## Surface energy and mean nearest-neighbour distance for films with (100) faces

The table below lists the surface energy and mean nearest-neighbour distance of 10 films with (100) faces, calculated at the PET-MAD-S 1.6 level with UPET.

```json
[
  {"crystal": "TiNb3N4(100)", "crystal structure": "Imm2", "film": "5.9 Å", "surface energy (J/m²)": 3.3, "mean nearest-neighbour distance (Å)": 2.0758},
  {"crystal": "TaReSi4(100)", "crystal structure": "C2/m", "film": "4.0 Å", "surface energy (J/m²)": 1.8, "mean nearest-neighbour distance (Å)": 2.5299},
  {"crystal": "Sc2GeTe3Se(100)", "crystal structure": "Imm2", "film": "8.6 Å", "surface energy (J/m²)": 0.2, "mean nearest-neighbour distance (Å)": 2.6974},
  {"crystal": "TiTaS2(100)", "crystal structure": "Imm2", "film": "4.9 Å", "surface energy (J/m²)": 1.4, "mean nearest-neighbour distance (Å)": 2.4491},
  {"crystal": "ZrCuSi2(100)", "crystal structure": "P4/nmm", "film": "7.4 Å", "surface energy (J/m²)": 2.0, "mean nearest-neighbour distance (Å)": 2.4543},
  {"crystal": "Ga3AsP2(100)", "crystal structure": "I-4m2", "film": "7.7 Å", "surface energy (J/m²)": 0.8, "mean nearest-neighbour distance (Å)": 2.3544},
  {"crystal": "TaNbN2(100)", "crystal structure": "Imm2", "film": "7.3 Å", "surface energy (J/m²)": 3.4, "mean nearest-neighbour distance (Å)": 2.1393},
  {"crystal": "CdHgS2(100)", "crystal structure": "Pna2_1", "film": "10.8 Å", "surface energy (J/m²)": 0.3, "mean nearest-neighbour distance (Å)": 2.4820},
  {"crystal": "WP(100)", "crystal structure": "Pnma", "film": "8.5 Å", "surface energy (J/m²)": 2.5, "mean nearest-neighbour distance (Å)": 2.4384},
  {"crystal": "Pd2GeSn(100)", "crystal structure": "Pmn2_1", "film": "5.3 Å", "surface energy (J/m²)": 1.1, "mean nearest-neighbour distance (Å)": 2.5343}
]
```

There is a general tendency for the surface energy to be lower where the mean nearest-neighbour distance is larger. Compare TaReSi4(100) with Ga3AsP2(100): mean nearest-neighbour distance 2.5299 Å against 2.3544 Å, surface energy 1.8 J/m² against 0.8 J/m². Here the larger mean nearest-neighbour distance comes with a higher surface energy, contrary to the tendency. The mean nearest-neighbour distance ranges from 2.0758 Å for TiNb3N4(100) to 2.6974 Å for Sc2GeTe3Se(100).